For 13 crystals that contain iron, the table gives the maximum atomic spin moment, Fermi velocity and density of states near the Fermi level as calculated with PBEsol in FLEUR MaX-R8.1. All structures used here had first been relaxed with PBE. Mean atomic masses are given by the formula of each crystal and are not calculated results.

| crystal | mean atomic mass (u) | max. spin moment of an atom (μB) | mean Fermi velocity (×10⁵ m/s) | DOS within 0.2 eV of the Fermi level (states/eV per atom) |
|---|---|---|---|---|
| Fe2Co (Fmmm) | 56.9 | 2.5 | 3.82 | 0.688 |
| FePd (P4/mmm) | 81.1 | 3.0 | 4.58 | 0.705 |
| ZnFeCo2 (P4/mmm) | 59.8 | 2.7 | 2.58 | 0.772 |
| FeB (Cmcm) | 33.3 | 1.4 | 2.82 | 0.780 |
| FeSi (NiAs type) | 42.0 | 0.8 | 3.59 | 0.790 |
| Ga2Fe (P4/mmm) | 65.1 | 1.9 | 2.82 | 0.793 |
| Fe2CoPt (P2/m) | 91.4 | 2.8 | 2.69 | 1.041 |
| Fe2PdIr (P4/mmm) | 102.6 | 2.7 | 3.04 | 1.127 |
| Ti2FeMo (P2/m) | 61.9 | 0.6 | 3.06 | 1.154 |
| FeCoNi (P3m1) | 57.8 | 2.5 | 2.43 | 1.237 |
| Fe3Ni (Cu3Au type) | 56.6 | 2.5 | 2.56 | 1.257 |
| MnFe2 (CdI2 type) | 55.5 | 2.1 | 2.65 | 1.281 |
| FePd (CsCl type) | 81.1 | 3.1 | 2.74 | 1.509 |

On the whole, a higher mean atomic mass goes with a larger maximum atomic spin moment. The tendency does not hold for Ti2FeMo and Fe3Ni. Although Ti2FeMo has a higher mean atomic mass (61.9 u, compared with 56.6 u), its maximum atomic spin moment is smaller: 0.6 μB against 2.5 μB.